This table gives calculated band gaps for 7 crystals of space group Pbcn. The method is HSE06, and the calculations were done in VASP 6.6.1. The structures were relaxed with a different method, PBEsol, before these calculations. The mean atomic mass is given for reference. It is derived from the formula, not computed.

\begin{tabular}{lrr}
\hline
crystal & mean atomic mass (u) & band gap (eV) \\
\hline
SiO2 & 20.0 & 7.68 \\
ZnSe2O5 & 37.9 & 4.29 \\
ZnTe2O5 & 50.1 & 3.32 \\
TaAlO4 & 45.3 & 4.93 \\
ZnS2O5 & 26.2 & 4.98 \\
Al2O3 & 20.4 & 7.28 \\
ZrO2 & 41.1 & 6.05 \\
\hline
\end{tabular}

Among these crystals, SiO2 has the largest band gap (7.68 eV) and ZnTe2O5 the smallest band gap (3.32 eV). There is a broad trend in the table. A higher mean atomic mass tends to go with a smaller band gap, though not in every case. TaAlO4 and ZnSe2O5 go against this. Although TaAlO4 has the higher mean atomic mass of the two (45.3 u and 37.9 u), its band gap of 4.93 eV is larger than the 4.29 eV of ZnSe2O5.